**Calculated values of lattice parameter a and elastic constant C44, crystals of the CsCl type that contain cobalt**

The following 10 crystals of the CsCl type that contain cobalt were calculated with PBEsol in VASP 6.6.1. The table gives their lattice parameter a and elastic constant C44.

| crystal | a (Å) | C44 (GPa) |
|---|---|---|
| CoSn | 3.1044 | 24.9 |
| TiCo | 2.9334 | 65.7 |
| InCo | 3.0758 | 91.8 |
| GaCo | 2.8397 | 123.3 |
| CoGe | 2.8812 | 37.1 |
| CoCu | 2.7905 | 167.9 |
| MnCo | 2.8081 | 143.0 |
| CoMo | 2.9608 | 109.0 |
| HfCo | 3.1042 | 53.3 |
| CoAg | 3.0078 | 123.4 |

- CoCu shows the highest elastic constant C44 in the table (167.9 GPa). The lowest elastic constant C44 belongs to CoSn (24.9 GPa).
- As a rule, the elastic constant C44 falls as the lattice parameter a rises, although individual crystals deviate.
- One exception is InCo compared with CoGe. Its lattice parameter a of 3.0758 Å exceeds the 2.8812 Å of CoGe, while its elastic constant C44 of 91.8 GPa is higher than the 37.1 GPa of CoGe.